Runs with PET-MAD-S 1.6 in UPET 0.3.1 give the maximum shift of a host atom, outward shift of the neighbours and defect formation energy of 8 point defects in crystals that contain gallium shown below.

```
crystal     crystal structure                                                               defect  max. shift of a host atom (Å)  mean outward shift of neighbours (Å)  defect formation energy (eV)
GaInAsN                   R3m  N vacancy, −1% biaxial strain in the (0001) plane, cell of 27 atoms                           0.44                                -0.436                           1.4
GaInAu           half-Heusler                                  Ga-on-In antisite, cell of 24 atoms                           0.12                                -0.124                           0.1
GaAs                     Pa-3                                         As vacancy, cell of 31 atoms                           0.76                                -0.095                           1.9
LuMgGa3In3              P-4m2                                  Mg-on-Lu antisite, cell of 32 atoms                           0.04                                -0.029                           1.5
Al5GaAs3P3               P3m1                                   P-on-Ga antisite, cell of 48 atoms                           0.06                                -0.013                           2.5
AlGa2As3                 P3m1                    Al-on-Ga antisite (site 2 of 4), cell of 36 atoms                           0.00                                -0.003                          -0.3
Li3Ga2                   R-3m          Ga-on-Li antisite (next to 8 Ga and 6 Li), cell of 35 atoms                           0.11                                 0.005                           0.4
AlGa3Sb4                   Cm                    Al-on-Ga antisite (site 4 of 4), cell of 32 atoms                           0.01                                 0.005                          -0.1
```

Sorting by outward shift of the neighbours roughly reverses the order by maximum shift of a host atom: the larger the outward shift of the neighbours, the smaller the maximum shift of a host atom, on the whole. Exceptions exist, among them the Ga-on-Li antisite in Li3Ga2 and the Mg-on-Lu antisite in LuMgGa3In3. The outward shift of the neighbours of the Ga-on-Li antisite in Li3Ga2 is larger (0.005 Å versus -0.029 Å), while its maximum shift of a host atom is larger (0.11 Å versus 0.04 Å). The mean outward shift of the neighbours is -0.196 Å for the 3 crystals that contain indium and -0.020 Å for all others. These are neutral defects. Their energies count atoms as exchanged with the pure elements.